Lattice parameter a, formation energy and band gap of crystals with the half-Heusler structure

The lattice parameter a, formation energy and band gap of 11 crystals with the half-Heusler structure were computed at the LAK level with VASP 6.6.1. The table below collects the results. Mean atomic masses were taken from the formulas and did not come from the calculations.

```
crystal	a (Å)	mean atomic mass (u)	formation energy (eV/atom)	band gap (eV)
CaHF	5.4531	20	-2.502	5.243
SrHF	5.8366	36	-2.504	4.883
LiMgN	4.9556	15	-0.758	3.324
TiPtSi	5.9038	90	-1.010	1.168
TiPtGe	6.0004	105	-0.961	1.158
ZrAlAu	6.3480	105	-0.575	0.896
HfNiSn	6.1625	119	-0.539	0.553
MgCuN	5.1394	34	-0.044	0.000
MgAuN	5.6034	78	0.407	0.000
TaNiSi	5.6850	89	-0.250	0.000
LuPtSb	6.5703	164	-1.281	0.000
```

MgAuN had the highest formation energy in the table (0.407 eV/atom), and SrHF had the lowest formation energy (−2.504 eV/atom). Crystals with a higher formation energy mostly had a smaller band gap. One exception was ZrAlAu: its formation energy was higher than that of LuPtSb (−0.575 eV/atom against −1.281 eV/atom), yet its band gap was larger (0.896 eV against 0.000 eV).